Minimum direct gap, ionisation energy, surface energy and mean nearest-neighbour distance for films that contain silicon

We calculated the minimum direct gap, ionisation energy, surface energy and mean nearest-neighbour distance of 7 films that contain silicon. The method was PBEsol, and the program was VASP. The results are in the table.

\begin{tabular}{lrrrrrr}
\hline
crystal & crystal structure & film & minimum direct gap (eV) & ionisation energy (eV) & surface energy (J/m²) & mean nearest-neighbour distance (Å) \\
\hline
Si2SnN4(010) & P2\_1/m & 6.1 Å & 0.76 & 5.951 & 2.034 & 1.72 \\
ZrSiC2(11-20) & P6\_3mc & 8.4 Å & 0.51 & 3.382 & 1.408 & 1.91 \\
MgSiP2(110) & I-42d & 8.1 Å & 1.08 & 5.400 & 0.876 & 2.28 \\
SiO2(001) & C2/c & 3.4 Å & 4.78 & 8.414 & 0.862 & 1.68 \\
CaLi4MgSi2(11-20) & R3m & 6.7 Å & 0.22 & 3.502 & 0.758 & 2.62 \\
CdSiN2(11-20) & R3m & 7.8 Å & 0.58 & 5.186 & 0.525 & 1.82 \\
SnSiO4(110) & C222\_1 & 10.2 Å & 2.71 & 8.377 & 0.457 & 1.70 \\
\hline
\end{tabular}

Minimum direct gap and ionisation energy tended to rise together. A larger minimum direct gap usually came with a higher ionisation energy. The tendency failed for ZrSiC2(11-20) and CaLi4MgSi2(11-20). ZrSiC2(11-20) had a larger minimum direct gap (0.51 eV against 0.22 eV). But its ionisation energy of 3.382 eV was lower than the 3.502 eV of CaLi4MgSi2(11-20). The ionisation energy was highest for SiO2(001) (8.414 eV) and lowest for ZrSiC2(11-20) (3.382 eV).